For 7 crystals that contain lithium, the band gap and density were calculated with rSCAN. The calculations were performed with VASP, and the results are collected in the table.

```
crystal   structure  band gap (eV)  density (g/cm³)
LiAlF4        P-43m          8.162             2.67
LiBF4         P-43m          9.756             2.75
LiGaF4        P-43m          6.448             3.46
LiAlTe2       I-42d          2.723             3.98
LiCoO2       P6_3mc          1.826             5.09
LiHg2Si2     P4/mbm          0.000             7.85
Li2GaIr       F-43m          0.000             8.72
```

- The highest density in the table is found for Li2GaIr, at 8.72 g/cm³, and the lowest for LiAlF4, at 2.67 g/cm³.
- Where the density is higher, the band gap is mostly smaller.
- An exception to this trend is LiBF4: its density is higher than that of LiAlF4 (2.75 g/cm³ vs 2.67 g/cm³), yet its band gap is larger (9.756 eV vs 8.162 eV).
- The mean density amounts to 2.96 g/cm³ for the 3 crystals that contain fluorine and to 6.41 g/cm³ for all other crystals in the table.